# Table of volume per atom and basal-plane product of resistivity and mean free path: crystals of space group P4/mmm that contain molybdenum

This table holds volume per atom and basal-plane product of resistivity and mean free path of 8 crystals of space group P4/mmm that contain molybdenum. Each value is a PBEsol result from VASP.

```
crystal   volume per atom (Å³)  basal-plane product of resistivity and mean free path (×10⁻¹⁶ Ω m²)
W3Mo                    15.631                                                                7.712
AgMo3                   15.750                                                                7.206
Ti2Ru3Mo                14.198                                                                8.637
AlRu2Mo                 13.881                                                               11.831
NbMo2                   15.970                                                                7.036
AlCu2Mo3                13.890                                                                7.644
TiMoSi4                 13.560                                                               12.536
WMo2                    15.474                                                                6.731
```

TiMoSi4 has the largest basal-plane product of resistivity and mean free path in the table, 12.536 ×10⁻¹⁶ Ω m². WMo2 has the smallest, 6.731 ×10⁻¹⁶ Ω m². The table shows a tendency: a larger basal-plane product of resistivity and mean free path goes mostly with a smaller volume per atom. Against the trend, AgMo3 has a larger basal-plane product of resistivity and mean free path than WMo2, 7.206 ×10⁻¹⁶ Ω m² against 6.731 ×10⁻¹⁶ Ω m², and a volume per atom that is larger, 15.750 Å³ against 15.474 Å³.